Maximum atomic spin moment and gap between filled and empty levels for a set of point defects in crystals that contain sodium

The table below lists the maximum atomic spin moment and gap between filled and empty levels of 9 point defects in crystals that contain sodium, all calculated with PBEsol in CP2K. All calculations start from crystal structures that were first relaxed with r2SCAN.

```
crystal,crystal structure,defect,max. spin moment of an atom (μB),gap between filled and empty levels (eV)
Na2SO4,Fddd,"Cd-doped, cell of 28 atoms",0.826,0.13
NaReO4,I4_1/a,6.25% N,0.737,0.33
Cs2NaYF6,Fm-3m,8.33% S,0.955,0.13
Na2PdC2,P-3m1,"Rh-doped, cell of 30 atoms",0.644,0.00
Na2CdSiO4,C222_1,"Ga-doped, cell of 32 atoms",0.172,0.00
NaScSe2O6,Pnma,"Hf-doped, cell of 40 atoms",0.518,0.19
Na2MoO4,spinel,"Mn-doped, cell of 28 atoms",4.564,0.00
Na2PHO4,P2_1,"Cl-doped, cell of 32 atoms",0.651,0.66
Na2SiO3,Cmc2_1,"Si vacancy, cell of 35 atoms",0.945,0.76
```

There is no evident connection here between the gap between filled and empty levels and the maximum atomic spin moment.